For 9 crystals of space group P-4m2, effective hole mass and minimum direct gap were computed at the r2SCAN level using GPAW and are summarized in the table.

| crystal | hole mass (mₑ) | minimum direct gap (eV) |
|---|---|---|
| ZnCdO2 | 0.23 | 0.3 |
| TiSiC2 | 1.25 | 0.8 |
| Al2SbAs | 0.22 | 1.1 |
| InBN2 | 0.35 | 1.1 |
| RbScCdN2 | 1.64 | 1.6 |
| CsKMgTe2 | 1.31 | 2.0 |
| YGaN2 | 1.42 | 2.2 |
| YNbO4 | 1.43 | 2.6 |
| LuTaO4 | 1.47 | 3.2 |

- The largest minimum direct gap is found for LuTaO4, the smallest minimum direct gap for ZnCdO2.
- Crystals with a larger effective hole mass tend to have a larger minimum direct gap.
- For RbScCdN2 and YGaN2 the trend does not hold: RbScCdN2 has the larger effective hole mass (1.64 mₑ, 1.42 mₑ for YGaN2), and its minimum direct gap of 1.6 eV is smaller than the 2.2 eV of YGaN2.